For 6 crystals that contain silicon, the band gaps given below were calculated with revTPSS in VASP 6.6.1. Before these calculations, the geometries were relaxed with LDA. The mean atomic mass is independent of the calculations, being determined by the formula.

| crystal | mean atomic mass (u) | band gap (eV) |
|---|---|---|
| HfTa2NbSi4 (Pmm2) | 93.2 | 0.0 |
| NiRuSiGe (Pmn2_1) | 65.1 | 0.0 |
| CoNiSiGe (Pmn2_1) | 54.6 | 0.0 |
| Ge2SiN4 (Pm) | 32.8 | 3.2 |
| ZrSiO4 (Cmmm) | 30.6 | 1.5 |
| Mg2SiGeN4 (P2_1) | 25.7 | 3.6 |

The band gap broadly decreases as the mean atomic mass increases across the table. Compared with ZrSiO4, Ge2SiN4 has a higher mean atomic mass (32.8 u against 30.6 u) but a larger band gap (3.2 eV against 1.5 eV), contrary to the trend.